**Results for crystals of space group I-4m2 that contain arsenic, band gap, density and mean nearest-neighbour distance**

Here are the calculated band gap, density and mean nearest-neighbour distance for 9 crystals of space group I-4m2 that contain arsenic, obtained with rSCAN in VASP. For completeness: the mean atomic mass is derived from the formula alone.

```
crystal     band gap (eV)  mean atomic mass (u)  density (g/cm³)  mean nearest-neighbour distance (Å)
In3Sb2As             0.00                   110            5.565                                2.758
AlIn2Sb2As           0.41                    96            5.138                                2.677
Ga5Sb4As             0.27                    91            5.464                                2.609
Al3Sb2As             1.28                    67            4.064                                2.584
AlGa2As3             1.32                    65            4.738                                2.456
Al2InAs2N            0.00                    55            4.832                                2.255
Ga5AsP4              1.74                    55            4.388                                2.373
Al5As2P3             1.76                    38            2.936                                2.398
Y2AsPO8              5.12                    34            4.555                                1.729
```

Crystals with a higher density mostly have a smaller band gap, though not without exceptions. Y2AsPO8 and Al3Sb2As go against this. The density of Y2AsPO8 is higher (4.555 g/cm³ against 4.064 g/cm³), but its band gap is larger (5.12 eV against 1.28 eV). Split the table by whether the crystals contain phosphorus: the 3 that do average 2.87 eV in band gap, the others 0.55 eV.